# Calculated values: density, mean nearest-neighbour distance and formation energy of crystals that contain sulfur

For 8 crystals that contain sulfur, the density, mean nearest-neighbour distance and formation energy given below were calculated with r2SCAN+D3(BJ) using the unnamed code.

| crystal | structure | density (g/cm³) | mean nearest-neighbour distance (Å) | formation energy (eV/atom) |
|---|---|---|---|---|
| ZnS | NiAs type | 5.0 | 2.53 | -0.723 |
| NbSnSe2S2 | P3m1 | 5.3 | 2.57 | -0.762 |
| Ga4Te3S | Cm | 5.1 | 2.49 | -0.484 |
| ZrHf2WSe3S5 | Pm | 6.4 | 2.53 | -1.288 |
| TaNbS4 | P-6m2 | 5.8 | 2.47 | -1.283 |
| TiSnS4 | P-6m2 | 3.9 | 2.52 | -0.821 |
| GeSeS | P2/m | 4.8 | 2.46 | -0.255 |
| HfSnSe2S2 | P3m1 | 5.9 | 2.60 | -1.113 |

Where the formation energy is higher, the density is usually lower. Ga4Te3S has a higher formation energy than TiSnS4 (-0.484 eV/atom against -0.821 eV/atom), yet its density is higher, at 5.1 g/cm³ against 3.9 g/cm³.